### Computed layer spacing and effective electron mass for sheets that contain molybdenum

Here we compare 12 sheets that contain molybdenum by their layer spacing and effective electron mass. Every value comes from a rev-vdW-DF2 calculation in VASP.

| crystal | form | layer spacing (Å) | electron mass (mₑ) |
|---|---|---|---|
| MoBr2O2 | 2 layers | 7.569 | 0.66 |
| WMo3O12 | 2 layers | 7.253 | 0.56 |
| WMoO6 | 2 layers | 7.212 | 0.51 |
| MoO3 | 2 layers | 7.183 | 0.61 |
| MoTe2 | 3 layers | 7.045 | 0.53 |
| WMoTe3Se | 2 layers | 6.907 | 1.12 |
| MoTeSe | 3 layers | 6.785 | 0.60 |
| MoSe2 | 3 layers | 6.521 | 0.62 |
| Mo4Se7S | 2 layers | 6.477 | 2.53 |
| WMoSe3S | 2 layers | 6.471 | 0.81 |
| MoS2 | 5 layers | 6.217 | 0.66 |
| Hg2MoO4 | 2 layers | 5.933 | 0.48 |

The effective electron mass and the layer spacing show no clear relation in this table.